The table lists the formation energy and band gap of 6 crystals of space group Cm that contain phosphorus, as calculated with PBEsol in VASP. Calculated with PBEsol, band gaps usually come out smaller than measured ones.

```
crystal        formation energy (eV/atom)  band gap (eV)
Al6Sb2As3P                        -0.3217            1.0
AlGa4SbAs3P                       -0.2930            0.5
Al5In3Sb4P2N2                     -0.1400            0.0
Sn2P2IBr                          -0.1328            0.4
In6Sb2As3P                        -0.0146            0.0
Ga6Sb2As3P                        -0.0134            0.0
```

For Ga6Sb2As3P a formation energy of -0.0134 eV/atom was obtained, the highest in the set, and for Al6Sb2As3P one of -0.3217 eV/atom, the lowest. Where the band gap is larger, the formation energy is mostly lower. An exception is found in Sn2P2IBr and Al5In3Sb4P2N2: the band gap of Sn2P2IBr is larger (0.4 eV against 0.0 eV), yet its formation energy is higher (-0.1328 eV/atom against -0.1400 eV/atom). For the 3 entries that contain aluminium, the mean formation energy comes to -0.2516 eV/atom. The other entries give a mean of -0.0536 eV/atom.